Crystals of four elements: calculated minimum direct gap and effective electron mass

The following table summarizes calculated minimum direct gap and effective electron mass for 11 crystals of four elements. The calculations employed PBEsol as implemented in VASP.

```
crystal	minimum direct gap (eV)	electron mass (mₑ)
Mg3ZnSn2O8 (R-3m)	1.22	0.24
Zn4SiGeO8 (P3m1)	1.88	0.28
ZnSiAsP (I2_12_12_1)	1.09	0.35
LaTaPb2O6 (Pmm2)	1.98	0.40
Be2HgSeS2 (Imm2)	1.15	0.47
Ga4CdSnO8 (F-43m)	1.51	0.65
KScZr2O6 (Pmm2)	3.85	0.71
HfTiSi2O8 (Pmmm)	1.55	0.81
Sc2Al3B3N8 (Pm)	2.11	1.16
ZrHf2GeO8 (P-42m)	3.99	1.43
MnCrCdO4 (C2/c)	0.61	1.65
```

A comparison of the effective electron mass with the minimum direct gap yields no discernible pattern across this set. Averaged over the 3 crystals that contain zinc, the effective electron mass is 0.29 mₑ. The other crystals average 0.91 mₑ. Among the crystals considered, MnCrCdO4 has the largest effective electron mass (1.65 mₑ), while Mg3ZnSn2O8 has the smallest (0.24 mₑ).